**Nitrogen vacancies: computed density of states near the Fermi level and defect formation energy**

The table lists the density of states near the Fermi level and defect formation energy of 16 nitrogen vacancies, which we calculate with PBEsol in VASP.

```
crystal     crystal structure                                               defect  DOS within 0.4 eV of the Fermi level (states/eV per atom)  defect formation energy (eV)
Hf3C2N                   Immm                          N vacancy, cell of 29 atoms                                                      0.191                          3.69
Zr2CN                  P4/nmm                          N vacancy, cell of 31 atoms                                                      0.234                          3.62
Ti2CN                  P4/mmm                          N vacancy, cell of 31 atoms                                                      0.297                          2.99
TaNb2N3                 P-6m2           N vacancy (next to 6 Nb), cell of 23 atoms                                                      0.299                          4.88
ZrTa2Nb3N6                 Cm  N vacancy (next to 5 Nb and 1 Zr), cell of 35 atoms                                                      0.306                          3.00
ZrHf4N5                  R-3m            N vacancy (site 1 of 3), cell of 29 atoms                                                      0.309                          3.58
ZrHfN2                 P4/mmm  N vacancy (next to 2 Hf and 4 Zr), cell of 31 atoms                                                      0.338                          3.50
TaMoN2                   P3m1            N vacancy (site 3 of 4), cell of 31 atoms                                                      0.338                          1.99
ZrTi5N6                 P-3m1            N vacancy (site 1 of 3), cell of 47 atoms                                                      0.395                          3.12
ZrTiN2                 P4/mmm  N vacancy (next to 4 Ti and 2 Zr), cell of 31 atoms                                                      0.400                          2.83
ZrHfTiN3                 Imm2            N vacancy (site 3 of 3), cell of 29 atoms                                                      0.402                          3.31
ZrTi2N3                  P2/m            N vacancy (site 1 of 4), cell of 23 atoms                                                      0.413                          3.09
TiMo7N8                  P3m1            N vacancy (site 3 of 4), cell of 31 atoms                                                      0.428                          1.99
Nb2CN                   P-3m1            N vacancy (site 2 of 2), cell of 47 atoms                                                      0.435                          3.17
MoN                   WC type                          N vacancy, cell of 35 atoms                                                      0.475                          0.43
W2Mo3N5                 P-6m2           N vacancy (next to 6 Mo), cell of 39 atoms                                                      0.492                          0.63
```

The N vacancy in W2Mo3N5 has the highest density of states near the Fermi level in the table (0.492 states/eV per atom), and the N vacancy in Hf3C2N has the lowest density of states near the Fermi level (0.191 states/eV per atom). Sorting by defect formation energy, we find that the density of states near the Fermi level mostly falls as the defect formation energy rises. A case that does not fit is the comparison of the N vacancy in Nb2CN (defect formation energy 3.17 eV, density of states near the Fermi level 0.435 states/eV per atom) with the N vacancy in TaMoN2 (defect formation energy 1.99 eV, density of states near the Fermi level 0.338 states/eV per atom), where the higher defect formation energy is accompanied by a higher density of states near the Fermi level. The N vacancy in ZrHfTiN3 and the N vacancy in Ti2CN also depart from the tendency. The N vacancy in ZrHfTiN3 has the higher defect formation energy of the two, at 3.31 eV against 2.99 eV, yet its density of states near the Fermi level of 0.402 states/eV per atom is higher than the 0.297 states/eV per atom of the N vacancy in Ti2CN. Averaging over the 4 crystals that contain molybdenum, we obtain a density of states near the Fermi level of 0.433 states/eV per atom. The remaining crystals average 0.335 states/eV per atom. The defect energies refer to neutral defects, with atoms exchanged with the pure elements.